For 9 crystals of three elements, the shear modulus and elastic constant C33 given below were calculated with PET-OMat-S using UPET 0.3.1.

```
crystal   structure  shear modulus (GPa)  C33 (GPa)
MnFeP        P4/nmm                89.81      271.0
ScAlCl6         R-3                24.38       73.1
HfBrCl       P4/nmm                59.12      172.7
Ta2CuRu      P4/mmm                32.48      232.7
BaZn2Ni         R3m                15.92       63.8
Cd3SeS2       P-3m1                32.32      108.3
Al3GaNi4     P4/mmm                65.89      196.5
Co3Ni2W2       I4mm                80.27      270.2
In4AuPd      P4/mmm                25.05       84.7
```

MnFeP has the highest elastic constant C33 in the table, 271.0 GPa, and BaZn2Ni the lowest, 63.8 GPa. Crystals with a higher shear modulus mostly have a higher elastic constant C33 as well.

For HfBrCl and Ta2CuRu, the shear modulus is 59.12 GPa and 32.48 GPa, and the elastic constant C33 is 172.7 GPa and 232.7 GPa. Here the crystal with the higher shear modulus has the lower elastic constant C33, against the tendency. The shear modulus is 32.48 GPa for Ta2CuRu and 32.32 GPa for Cd3SeS2, nearly the same. The elastic constant C33, however, is 232.7 GPa for Ta2CuRu and 108.3 GPa for Cd3SeS2.